Calculated mean nearest-neighbour distance and minimum direct gap of crystals that contain carbon

The table below lists the mean nearest-neighbour distance and minimum direct gap of 14 crystals that contain carbon, as I calculated them with WC in GPAW. The mean atomic mass is listed for reference and follows from the formula alone.

```
crystal     structure  mean nearest-neighbour distance (Å)  minimum direct gap (eV)  mean atomic mass (u)
CO2          P4_12_12                               1.3715                      6.8                    15
ZnCO3            R-3c                               1.4521                      4.6                    25
CaCO3            R-3c                               1.5029                      5.2                    20
CaC2           I4/mmm                               1.6851                      2.2                    21
NaSeCN            R3m                               1.6935                      3.4                    32
Si5CN8          F-43m                               1.7279                      2.0                    19
SiC              Imm2                               1.7421                      1.5                    20
GaSiCN           P3m1                               1.8628                      2.8                    31
SnC          wurtzite                               2.1744                      0.9                    65
SnC              P3m1                               2.1759                      0.8                    65
SnC            P6_3mc                               2.1761                      0.9                    65
Mg2C     antifluorite                               2.3502                      1.5                    20
Sc3C2I          P-3m1                               2.4106                      0.5                    48
Ca2C     antifluorite                               2.6928                      0.2                    31
```

As a rule, the minimum direct gap falls as the mean nearest-neighbour distance rises in this table, though not in every case. One deviation concerns GaSiCN and Si5CN8: with 1.8628 Å against 1.7279 Å, GaSiCN has the larger mean nearest-neighbour distance, yet its minimum direct gap, 2.8 eV, is larger than the 2.0 eV of Si5CN8. The mean nearest-neighbour distance ranges from 1.3715 Å for CO2 to 2.6928 Å for Ca2C.